### Overview of the calculated density, mean nearest-neighbour distance and minimum direct gap of crystals that contain oxygen

Calculations with revPBE+D3(BJ), carried out in Quantum ESPRESSO 7.5, provided the density, mean nearest-neighbour distance and minimum direct gap of the 9 crystals that contain oxygen given in the table.

| crystal | structure | density (g/cm³) | mean nearest-neighbour distance (Å) | minimum direct gap (eV) |
|---|---|---|---|---|
| SiO2 | I4_1/amd | 3.901 | 1.760 | 7.1 |
| SiO2 | P3_121 | 2.710 | 1.620 | 6.4 |
| SiO2 | rutile | 4.275 | 1.762 | 5.6 |
| CaO | rock salt | 3.412 | 2.390 | 4.1 |
| SrO | rock salt | 5.032 | 2.576 | 3.5 |
| BaO | rock salt | 5.929 | 2.779 | 2.2 |
| LiBiO2 | P4mm | 7.624 | 2.050 | 1.6 |
| InAgO2 | R-3m | 7.111 | 2.117 | 1.1 |
| NaTlO2 | R-3m | 7.911 | 2.357 | 0.9 |

- The densities and minimum direct gaps in the table are broadly anticorrelated: crystals with a higher density mostly show a smaller minimum direct gap.
- An exception to this trend is SiO2 (I4_1/amd): its density is higher than that of SiO2 (P3_121) (3.901 g/cm³ vs 2.710 g/cm³), yet its minimum direct gap is larger (7.1 eV vs 6.4 eV).
- Of the crystals listed, SiO2 (I4_1/amd) has the largest minimum direct gap (7.1 eV) and NaTlO2 the smallest minimum direct gap (0.9 eV).
- Descending the group in the series CaO 4.1 eV, SrO 3.5 eV, BaO 2.2 eV leads to a lower minimum direct gap at every step.